Below you will find 15 crystals of three elements. Their minimum direct gap, density and mean nearest-neighbour distance were computed with PBE in CP2K 2026.2.

```
crystal   structure  minimum direct gap (eV)  density (g/cm³)  mean nearest-neighbour distance (Å)
Rb2TiF6       P-3m1                      4.9              3.5                               2.1509
Ge2Sb2S5         Cm                      0.5              4.0                               2.5004
Al3InAs4       Amm2                      0.9              4.1                               2.5066
Al2InN3       I-4m2                      1.7              4.7                               1.9623
Cd2SeS          R3m                      0.6              5.0                               2.6033
MgHg2S3       I-4m2                      0.4              5.6                               2.5483
ZnPbTe2         R3m                      1.2              5.7                               2.8092
HfSi3O8          P2                      4.8              6.1                               1.7945
Ca2AuN      Heusler                      0.3              6.1                               2.9452
PbZrO3         I4/m                      2.4              6.4                               2.0408
ZnPbS2         R-3m                      0.8              6.5                               2.7111
CdPb5Te6       C2/m                      0.9              7.7                               3.2038
Pb5Se4S        R-3m                      0.4              7.8                               3.0774
HfTiO4       P4/mmm                      1.4              7.9                               2.1340
HfZnO3          R3c                      3.4              8.2                               2.0074
```

Sorting by mean nearest-neighbour distance does not bring any clear order into density for this set.